Listed below are the shear modulus and elastic constant C44 of 11 crystals that contain barium, each computed at the SevenNet-0 level with SevenNet.

| crystal | structure | shear modulus (GPa) | C44 (GPa) |
|---|---|---|---|
| Ba3Ti2SnO9 | P-3m1 | 93.8 | 90 |
| Ba3Na2Sr3 | R3m | 6.5 | 6 |
| BaSrIrO4 | I4mm | 36.7 | 35 |
| BaF2 | fluorite | 26.3 | 26 |
| Ba3Hf2TaO9 | P4/mmm | 85.0 | 75 |
| Ba2ScTaO6 | P4/mmm | 87.0 | 83 |
| BaCaRu2O6 | P4/mmm | 44.8 | 51 |
| Ba2HfTiO6 | P4/mmm | 98.0 | 99 |
| BaSrNb2O6 | P4/mmm | 69.5 | 53 |
| Ba3Sn2O7 | I4/mmm | 56.7 | 47 |
| BaPbF6 | R-3m | 12.3 | 12 |

Among these crystals, the elastic constant C44 reached its maximum of 99 GPa for Ba2HfTiO6 and its minimum of 6 GPa for Ba3Na2Sr3. In most cases, a higher shear modulus was accompanied by a higher elastic constant C44. Compared with BaCaRu2O6, Ba3Sn2O7 had a higher shear modulus (56.7 GPa against 44.8 GPa) but a lower elastic constant C44 (47 GPa against 51 GPa), contrary to the trend. Grouping the crystals showed that the 8 that contain oxygen had an average elastic constant C44 of 67 GPa, while the remaining ones had an average of 15 GPa.